Effective electron mass and band gap of crystals that contain indium

The table lists 11 crystals that contain indium together with their effective electron mass and band gap, as calculated with PBE+D3(BJ) in GPAW 26.7.0. The crystal structures were relaxed beforehand with PBEsol. The mean atomic mass needs no calculation, since the formula fixes it.

\begin{tabular}{lrrr}
\hline
crystal & electron mass (mₑ) & mean atomic mass (u) & band gap (eV) \\
\hline
AlInO3 (R32) & 0.27 & 38 & 2.6 \\
GaInO3 (R-3) & 0.18 & 47 & 1.7 \\
In2S3 (Cc) & 0.21 & 65 & 1.6 \\
Al3In2As5 (C2) & 0.07 & 69 & 1.0 \\
GaIn3O6 (Pm) & 0.16 & 51 & 0.9 \\
GaIn3P4 (Pmm2) & 0.07 & 67 & 0.8 \\
Al2GaIn2As5 (C2) & 0.05 & 73 & 0.8 \\
AlGa2In3N6 (P31m) & 0.10 & 50 & 0.6 \\
Sr6AlInN6 (P-6) & 0.19 & 54 & 0.5 \\
Al2In2SbAsP2 (Pm) & 0.09 & 68 & 0.4 \\
Ga6In6SbAs2P9 (Pm) & 0.06 & 69 & 0.4 \\
\hline
\end{tabular}

Where the mean atomic mass is higher, the effective electron mass is usually smaller. Compare In2S3 with AlGa2In3N6. The mean atomic mass is higher for In2S3 (65 u against 50 u), but the effective electron mass of In2S3 is larger (0.21 mₑ against 0.10 mₑ). Splitting the table, we find a mean effective electron mass of 0.07 mₑ for the 4 crystals that contain arsenic and 0.17 mₑ for the others. At the top end of the effective electron mass column is AlInO3 (0.27 mₑ), and at the bottom end is Al2GaIn2As5 (0.05 mₑ). The PBE+D3(BJ) band gaps should be read as on the small side, since they are usually below measured ones.